# Screening of crystals of two elements by bulk modulus, mean nearest-neighbour distance and elastic constant C11

For this screening we calculated the bulk modulus, mean nearest-neighbour distance and elastic constant C11 of 18 crystals of two elements using SevenNet-0 as implemented in SevenNet 0.13.0, and the results are collected in the table.

```
crystal     structure  bulk modulus (GPa)  mean nearest-neighbour distance (Å)  C11 (GPa)
TiO2         fluorite                 264                               2.0885     566.38
ZrC         rock salt                 243                               2.3614     517.27
MoB3             R-3m                 274                               1.8848     465.88
SnO2         fluorite                 194                               2.2282     435.63
TiO2         P4_2/mnm                 205                               1.9633     246.67
ZrGe        rock salt                 107                               2.7536     216.41
VZn3       Cu3Au type                 119                               2.7107     148.71
ZrV2      cubic Laves                 138                               2.7518     145.10
Si3Ge             R3m                  82                               2.3763     138.91
SiGe             P3m1                  71                               2.4074     111.21
PbS         rock salt                  50                               3.0052     110.26
CuSe      zinc blende                  72                               2.3836      83.55
In4Pt           Im-3m                  68                               2.7545      79.30
ZnTe         wurtzite                  43                               2.6772      64.10
MgSe      zinc blende                  48                               2.5974      63.61
Mg2Sb    antifluorite                  36                               2.9799      48.31
K2O               P-3                  15                               2.6464      38.10
BaZn        CsCl type                  18                               3.5670      26.88
```

There is a general tendency for a higher bulk modulus to come with a higher elastic constant C11, with some exceptions. Compare ZrGe with ZrV2: the elastic constant C11 is higher for ZrGe (216.41 GPa against 145.10 GPa), while the bulk modulus is lower (107 GPa against 138 GPa). Among these crystals, MoB3 has the highest bulk modulus, at 274 GPa, while K2O has the lowest bulk modulus, at 15 GPa.